# Values of net spin moment per atom and electron affinity for a set of single layers that contain iodine

Below are the net spin moment per atom and electron affinity of 8 single layers that contain iodine, all calculated with PBEsol in VASP 6.6.1.

\begin{tabular}{lrr}
\hline
crystal & net moment per atom (μB) & electron affinity (eV) \\
\hline
MnPbI2Cl2 & 0.833 & 4.06 \\
NiI2 & 0.667 & 4.90 \\
VI3 & 0.500 & 5.14 \\
Na2ReIBr5 & 0.333 & 5.15 \\
Na2ReI3Br3 & 0.333 & 5.15 \\
Na2ReI4Br2 & 0.333 & 5.17 \\
Na2ReI6 & 0.333 & 5.18 \\
NiI2O8 & 0.182 & 7.20 \\
\hline
\end{tabular}

- Where the net spin moment per atom is larger, the electron affinity tends to be smaller.
- On average, the net spin moment per atom is 0.333 μB for the 4 crystals that contain rhenium and 0.545 μB for the others.
- MnPbI2Cl2 has the largest net spin moment per atom in the table, at 0.833 μB, and NiI2O8 the smallest, at 0.182 μB.